## Results for point defects in crystals that contain germanium: substitution energy and maximum gap near the Fermi level

Calculations with rVV10 in VASP were made for 13 point defects in crystals that contain germanium, and the substitution energy and maximum gap near the Fermi level obtained from them are listed below.

| crystal | crystal structure | defect | substitution energy (eV) | max. gap near the Fermi level (eV) |
|---|---|---|---|---|
| Ge4SnTe4S | R3m | Bi-doped, cell of 30 atoms | 0.986 | 0.45 |
| ScGe2SbTe5 | P3m1 | Ga-doped, cell of 36 atoms | −0.132 | 0.41 |
| Ge2SeS | Pmn2_1 | I-doped, cell of 32 atoms | 0.864 | 0.83 |
| Sc2Ge2Te5 | P-3m1 | Ga-doped, cell of 36 atoms | −0.235 | 0.50 |
| Ge2Sb2Te5 | P-3m1 | Hf-doped, cell of 36 atoms | −1.102 | 0.61 |
| GeSnO2 | P4/nmm | N-doped, cell of 32 atoms | 3.656 | 0.86 |
| GeSe | Pnma | Mn-doped, cell of 32 atoms | 0.432 | 0.69 |
| GeBi2Te4 | R3m | Sb-doped, cell of 28 atoms | 0.290 | 0.25 |
| GeSnI2Br2 | P2/m | Ga-doped, cell of 24 atoms | 0.727 | 1.17 |
| Y2Ge2Te5 | P-3m1 | Sn-doped, cell of 36 atoms | −0.360 | 0.85 |
| Ge3SnSe3S | Pm | As-doped, cell of 32 atoms | 1.355 | 0.41 |
| Ge4TeSe2S | Pm | As-doped, cell of 32 atoms | 1.171 | 0.50 |
| GeBi2Sb2Te7 | P3m1 | Sn-doped, cell of 36 atoms | −0.088 | 0.28 |

Across these crystals, the substitution energy did not follow the maximum gap near the Fermi level in any recognisable way. The highest substitution energy in the table was that of N-doped GeSnO2, 3.656 eV, and the lowest was that of Hf-doped Ge2Sb2Te5, −1.102 eV. Averaged over the 4 crystals that contain tin, the substitution energy came to 1.681 eV, against 0.093 eV for the remaining crystals. The crystals N-doped GeSnO2 and Sn-doped Y2Ge2Te5 had nearly the same maximum gap near the Fermi level, 0.86 eV and 0.85 eV, but clearly different values of the substitution energy: 3.656 eV and −0.360 eV.

Energies of the neutral defects were calculated for atoms exchanged with the pure elements.